Volume per atom, effective hole mass and formation energy for a set of crystals that contain copper

Below are the volume per atom, effective hole mass and formation energy of 9 crystals that contain copper. They come from HSE06 calculations in the unnamed code. The mean atomic mass is not a calculated result. It follows from the formula.

| crystal | structure | mean atomic mass (u) | volume per atom (Å³) | hole mass (mₑ) | formation energy (eV/atom) |
|---|---|---|---|---|---|
| In2Cu2Te3S | C2 | 96.4 | 28.07 | 0.2 | -0.4606 |
| ZnCu2GeSe4 | I-4 | 72.6 | 22.14 | 0.3 | -0.4977 |
| InCuSeS | Pm | 72.3 | 23.13 | 0.3 | -0.6136 |
| Cu2HgSiSe4 | I-42m | 84.0 | 22.79 | 0.3 | -0.4240 |
| Cu2HgSiSe3S | Cm | 78.1 | 21.94 | 0.3 | -0.4473 |
| In2Cu2Se3S | C2 | 78.2 | 24.00 | 0.3 | -0.6050 |
| Cu2HgSiSeS3 | Cm | 66.4 | 20.30 | 0.4 | -0.4996 |
| Y4Cu4SeS3O4 | I4mm | 53.1 | 15.57 | 0.7 | -2.2037 |
| TiZnCu2Se2S2 | Fmm2 | 57.8 | 20.71 | 0.8 | -0.8187 |

Formation energy and mean atomic mass mostly rise together. A higher formation energy usually comes with a higher mean atomic mass. An exception is ZnCu2GeSe4. Its formation energy of -0.4977 eV/atom is higher than the -0.6050 eV/atom of In2Cu2Se3S. Its mean atomic mass of 72.6 u is lower than the 78.2 u of In2Cu2Se3S. For formation energy, Cu2HgSiSe4 stands at the top with -0.4240 eV/atom. Y4Cu4SeS3O4 stands at the bottom with -2.2037 eV/atom.